Using VASP 6.6.1 with PBEsol, we calculated the density and minimum optical phonon frequency of 10 crystals of space group Cmmm, and the results are collected in the table.

```
crystal    density (g/cm³)  min. optical phonon at Γ (cm⁻¹)
VBO4                   4.3                             -490
ScAlGa2N4              5.8                              140
Al4RuMo                5.9                              -91
SnSiO4                 5.9                              135
YSc2InN4               5.9                              120
ZrGe2SnO8              6.1                               87
SiSn3O8                6.4                              118
Sn3PbO8                7.5                               73
GePbO4                 8.1                               49
AgRu3                 12.2                              -60
```

Here, density and minimum optical phonon frequency show no consistent connection. Values of density range from 4.3 g/cm³ for VBO4 up to 12.2 g/cm³ for AgRu3.

A negative phonon frequency in the table represents an imaginary frequency. This shows that the structure is not stable in its present form.